Elemental crystals and their bulk modulus, transverse speed of sound and density of states near the Fermi level

Each row is one of 8 elemental crystals. The columns give the bulk modulus, transverse speed of sound and density of states near the Fermi level. These were calculated in SIESTA 5.4.2 with revPBE.

| crystal | structure | bulk modulus (GPa) | transverse speed of sound (km/s) | DOS within 0.2 eV of the Fermi level (states/eV per atom) |
|---|---|---|---|---|
| Pt | fcc | 237.32 | 1.552 | 1.9 |
| V | bcc | 174.10 | 2.489 | 1.8 |
| Ni | fcc | 168.88 | 2.965 | 1.7 |
| Ta | bcc | 196.90 | 2.010 | 1.4 |
| Mo | bcc | 258.46 | 3.476 | 0.6 |
| Al | hcp | 77.42 | 2.975 | 0.4 |
| Mg | hcp | 36.07 | 3.413 | 0.4 |
| Au | fcc | 126.69 | 1.123 | 0.3 |

The largest value of the transverse speed of sound is 3.476 km/s, for Mo. The smallest is 1.123 km/s, for Au. Knowing the density of states near the Fermi level does not help to predict the transverse speed of sound in this set. Split the table into the 3 crystals that have the fcc structure and the rest. The mean transverse speed of sound is 1.880 km/s for the first group and 2.873 km/s for the second.